Here we look at 7 crystals with the bcc structure. Their lattice parameter a, elastic constant C44, density of states near the Fermi level and elastic constant C12 were calculated with optB86b-vdW in VASP and are given in the table.

| crystal | a (Å) | C44 (GPa) | DOS within 0.2 eV of the Fermi level (states/eV per atom) | C12 (GPa) |
|---|---|---|---|---|
| In | 3.77 | 10.4 | 0.49 | 38.61 |
| Ag | 3.25 | 63.0 | 0.28 | 107.80 |
| Ti | 3.22 | 38.3 | 2.20 | 119.28 |
| W | 3.16 | 141.9 | 0.46 | 211.44 |
| Au | 3.27 | 64.9 | 0.29 | 161.44 |
| Ta | 3.30 | 78.7 | 1.33 | 167.84 |
| Na | 4.18 | 6.1 | 0.46 | 7.18 |

We see no clear link between the density of states near the Fermi level and the elastic constant C12 among these crystals. The density of states near the Fermi level spans from 0.28 states/eV per atom for Ag to 2.20 states/eV per atom for Ti.